Density, mean nearest-neighbour distance and formation energy of crystals that contain mercury: calculated values

The table lists the density, mean nearest-neighbour distance and formation energy of 12 crystals that contain mercury, as calculated with r2SCAN in VASP 6.6.1. It should be kept in mind that the mean atomic mass is given by the formula alone.

```json
[
  {"crystal": "AgHg4Pd4 (I4/mmm)", "density (g/cm³)": 13.8, "mean atomic mass (u)": 148.43, "mean nearest-neighbour distance (Å)": 2.82, "formation energy (eV/atom)": -0.1152},
  {"crystal": "SrHg2 (P6/mmm)", "density (g/cm³)": 9.4, "mean atomic mass (u)": 162.93, "mean nearest-neighbour distance (Å)": 3.10, "formation energy (eV/atom)": -0.5606},
  {"crystal": "MgHg3O4 (Pm)", "density (g/cm³)": 8.9, "mean atomic mass (u)": 86.26, "mean nearest-neighbour distance (Å)": 2.11, "formation energy (eV/atom)": -0.8795},
  {"crystal": "Hg2SnTe2Se (P-3m1)", "density (g/cm³)": 8.5, "mean atomic mass (u)": 142.34, "mean nearest-neighbour distance (Å)": 2.99, "formation energy (eV/atom)": -0.1570},
  {"crystal": "ZnHg4Te5 (R3m)", "density (g/cm³)": 7.3, "mean atomic mass (u)": 150.57, "mean nearest-neighbour distance (Å)": 2.79, "formation energy (eV/atom)": -0.2523},
  {"crystal": "CdHg4Te5 (Imm2)", "density (g/cm³)": 7.3, "mean atomic mass (u)": 155.28, "mean nearest-neighbour distance (Å)": 2.84, "formation energy (eV/atom)": -0.2646},
  {"crystal": "ZnHgTeS (Pmm2)", "density (g/cm³)": 6.5, "mean atomic mass (u)": 106.41, "mean nearest-neighbour distance (Å)": 2.51, "formation energy (eV/atom)": -0.4202},
  {"crystal": "HgSiSnO (R3m)", "density (g/cm³)": 6.5, "mean atomic mass (u)": 90.85, "mean nearest-neighbour distance (Å)": 2.23, "formation energy (eV/atom)": -0.1739},
  {"crystal": "Cd2HgTe3 (Cmc2_1)", "density (g/cm³)": 6.3, "mean atomic mass (u)": 134.70, "mean nearest-neighbour distance (Å)": 2.84, "formation energy (eV/atom)": -0.4331},
  {"crystal": "CaHgGeSb2 (P-6m2)", "density (g/cm³)": 6.0, "mean atomic mass (u)": 111.36, "mean nearest-neighbour distance (Å)": 2.82, "formation energy (eV/atom)": -0.2141},
  {"crystal": "MgCdHgTe3 (Imm2)", "density (g/cm³)": 5.7, "mean atomic mass (u)": 120.02, "mean nearest-neighbour distance (Å)": 2.82, "formation energy (eV/atom)": -0.5963},
  {"crystal": "CdHgP4 (F222)", "density (g/cm³)": 5.4, "mean atomic mass (u)": 72.82, "mean nearest-neighbour distance (Å)": 2.34, "formation energy (eV/atom)": -0.0729}
]
```

Where the mean nearest-neighbour distance is larger, the mean atomic mass is mostly higher too. One exception is given by Cd2HgTe3, whose mean nearest-neighbour distance (2.84 Å) is larger than that of ZnHg4Te5 (2.79 Å) while its mean atomic mass (134.70 u) is lower than that of ZnHg4Te5 (150.57 u). The mean nearest-neighbour distance ranges from 2.11 Å for MgHg3O4 to 3.10 Å for SrHg2.